We calculated the volume per atom and density of 16 crystals that contain ruthenium with SCAN, using VASP, and list them in the following table.

```
crystal	volume per atom (Å³)	density (g/cm³)
RuSi2 (fluorite)	14.78	5.89
RuW (P4/nmm)	14.40	16.43
RuGe (P2_13)	14.09	10.23
PtRu (P4/nmm)	14.06	17.49
RuSi (rock salt)	14.00	7.66
RuSi (NiAs type)	13.85	7.74
Ni2RuSi6 (P-3m1)	13.50	5.29
IrRu (P-3m1)	13.49	18.05
CoNiRuSi6 (I4mm)	13.25	5.39
FeRuSi4 (Pmma)	13.11	5.68
BaRuO3 (cubic perovskite)	12.92	7.36
Sr2HfRuO6 (P4/mmm)	12.91	7.08
IrRuSi2 (P4/mmm)	12.51	11.59
Al8Co3Ru5 (Pmmm)	12.41	7.51
RuWO4 (Cmmm)	10.82	8.92
RuO2 (rutile)	10.37	7.10
```

No clear trend connects density with volume per atom in this set. The relation used here is density = mean atomic mass / volume per atom. Mass in u and volume in Å³ give g/cm³ after multiplication by 1.6605. Averaged over the 7 crystals that contain silicon, the density is 7.03 g/cm³, against 11.13 g/cm³ for the rest.